For 9 crystals of space group Pmmm, the table gives the mean nearest-neighbour distance, formation energy and density as calculated with PBEsol in VASP.

| crystal | mean nearest-neighbour distance (Å) | formation energy (eV/atom) | density (g/cm³) |
|---|---|---|---|
| TaNbO4 | 2.010 | -2.670 | 8.01 |
| Ba2NbRuO6 | 2.147 | -2.536 | 7.17 |
| ZrHfSiSnO8 | 1.964 | -2.769 | 6.61 |
| ZrHf3S8 | 2.611 | -1.310 | 6.34 |
| Li2HfV | 2.600 | 0.397 | 6.11 |
| AlIn3P4 | 2.681 | 0.099 | 5.18 |
| TiNbAl2 | 2.790 | -0.364 | 5.04 |
| Ti3NbSi4 | 2.588 | -0.569 | 5.00 |
| Li6SiTe | 2.509 | -0.337 | 1.67 |

The formation energy is highest for Li2HfV and lowest for ZrHfSiSnO8: 0.397 eV/atom against -2.769 eV/atom. Crystals with a larger mean nearest-neighbour distance mostly have a higher formation energy as well.

The tendency fails for ZrHf3S8 against Li6SiTe: the mean nearest-neighbour distance of ZrHf3S8 is larger (2.611 Å versus 2.509 Å), and still its formation energy is lower (-1.310 eV/atom versus -0.337 eV/atom). Likewise, TiNbAl2 has a larger mean nearest-neighbour distance than Li2HfV (2.790 Å against 2.600 Å), and still its formation energy of -0.364 eV/atom is lower than the 0.397 eV/atom we compute for Li2HfV. The mean nearest-neighbour distance hardly separates ZrHf3S8 (2.611 Å) from Li2HfV (2.600 Å), but the formation energy does, with -1.310 eV/atom against 0.397 eV/atom. The mean formation energy comes to -2.658 eV/atom for the 3 crystals that contain oxygen, against -0.347 eV/atom for the rest.